Crystals that contain manganese compared by net spin moments per atom

The net spin moments per atom of 13 crystals that contain manganese were calculated with r2SCAN in VASP and are gathered in the table that follows. Structural relaxation was done separately, with PBE+U, prior to the calculations reported here. No calculation lies behind the mean atomic mass, which is determined by the composition given in the formula.

| crystal | mean atomic mass (u) | net moment per atom (μB) |
|---|---|---|
| V6Mn2NiO18 (P-1) | 28 | 0.444 |
| Ca3Mn2CrO8 (P2_1) | 29 | 0.714 |
| Na2MnPdF7 (Imma) | 31 | 0.296 |
| Li2MnSnO4 (Imma) | 31 | 0.000 |
| VMnGeO4 (I2_12_12_1) | 35 | 0.001 |
| MnFe3SnO7 (P6_3) | 38 | 0.000 |
| Sr5Mn4CO13 (Pm) | 38 | 0.696 |
| YMnO3 (P6_3cm) | 38 | 0.800 |
| Rb4MnNi3F12 (R-3m) | 40 | 0.050 |
| Sr3CaMn2O6 (Cm) | 42 | 0.632 |
| MnAg3F6 (R-3) | 49 | 0.401 |
| Cs2Mn2ZnO4 (C2/c) | 56 | 0.000 |
| Mn2Pb3O8 (C2) | 66 | 0.307 |

Across these crystals, knowing the mean atomic mass says little about the net spin moment per atom.